**Maximum zone-centre phonon frequency without LO shift, minimum optical phonon frequency and mean nearest-neighbour distance for a set of elemental crystals**

The maximum zone-centre phonon frequency without LO shift, minimum optical phonon frequency and mean nearest-neighbour distance of 10 elemental crystals are listed below. They were computed with LAMMPS, using Tersoff.

```
crystal,"max. phonon at Γ, no LO shift (cm⁻¹)",min. optical phonon at Γ (cm⁻¹),mean nearest-neighbour distance (Å)
Si (I4/mmm),583.0,227.70,2.33
Si (Ia-3),516.5,178.42,2.32
Ge (I4/mmm),364.2,155.28,2.44
Si (R-3),516.6,142.50,2.37
Ge (Ia-3),300.1,112.55,2.40
Ge (C2/m),338.9,68.19,2.45
Si (Cmcm),558.5,60.57,2.35
Ge (R-3),287.4,59.49,2.46
Ge (P4_32_12),291.7,53.02,2.50
Ge (Cmcm),318.7,28.32,2.46
```

In most cases, a higher minimum optical phonon frequency goes with a smaller mean nearest-neighbour distance. Ge (I4/mmm) and Si (Cmcm) go against this tendency. The minimum optical phonon frequency of Ge (I4/mmm) is higher, 155.28 cm⁻¹ against 60.57 cm⁻¹. Yet its mean nearest-neighbour distance is larger, 2.44 Å against 2.35 Å.